The minimum direct gap and electron affinity shown below were computed for 6 films that contain nitrogen using HSE06+D3(BJ) in VASP 6.6.1. Structural relaxation had been carried out beforehand with PBEsol, and these structures were used without change.

| crystal | crystal structure | film | minimum direct gap (eV) | electron affinity (eV) |
|---|---|---|---|---|
| InN(11-20) | wurtzite | 7.1 Å | 1.405 | 4.62 |
| AlGaPN(11-20) | P3m1 | 7.0 Å | 2.022 | 3.82 |
| MgGeN2(11-20) | P3m1 | 9.6 Å | 1.973 | 3.65 |
| GeSnN2(010) | Ima2 | 11.5 Å | 1.687 | 3.56 |
| Al2PN(11-20) | R3m | 6.9 Å | 2.228 | 3.50 |
| AlN(10-10) | wurtzite | 13.5 Å | 4.028 | 2.59 |

Crystals with a larger minimum direct gap tend to have a smaller electron affinity. An example of an exception is provided by AlGaPN(11-20) and GeSnN2(010). The minimum direct gap is larger for AlGaPN(11-20) (2.022 eV) than for GeSnN2(010) (1.687 eV), but the electron affinity is larger for AlGaPN(11-20), at 3.82 eV against 3.56 eV.